Listed in this table are 7 crystals of three elements, together with their volume per atom, density and maximum atomic spin moment. All values were calculated with RPBE using SIESTA.

```
crystal	structure	volume per atom (Å³)	density (g/cm³)	max. spin moment of an atom (μB)
ZrMnF6	Fm-3m	18.5	2.9	4.675
ZrNiF6	Fm-3m	17.1	3.2	1.737
KNiF3	cubic perovskite	14.1	3.7	1.600
Fe2CoPd	P4/mmm	13.1	8.8	3.006
NiAg2O2	R-3m	12.9	7.9	0.601
Co6WMo	P-6m2	11.8	11.1	0.404
NbCrO4	Cmmm	11.2	5.2	2.739
```

- The volume per atom generally decreases as the density increases. Where the density is higher, the volume per atom is for the most part smaller.
- Compare Fe2CoPd and NbCrO4: the density is higher for Fe2CoPd (8.8 g/cm³ against 5.2 g/cm³), whereas the volume per atom of Fe2CoPd is larger (13.1 Å³ against 11.2 Å³). This does not follow the tendency.
- Although Fe2CoPd has the larger volume per atom, it is the denser of the two, because its atoms are heavier on average: 69.26 u against 34.82 u for NbCrO4.
- A mean volume per atom of 16.6 Å³ is found for the 3 crystals that contain fluorine, and one of 12.2 Å³ for all other crystals in the table.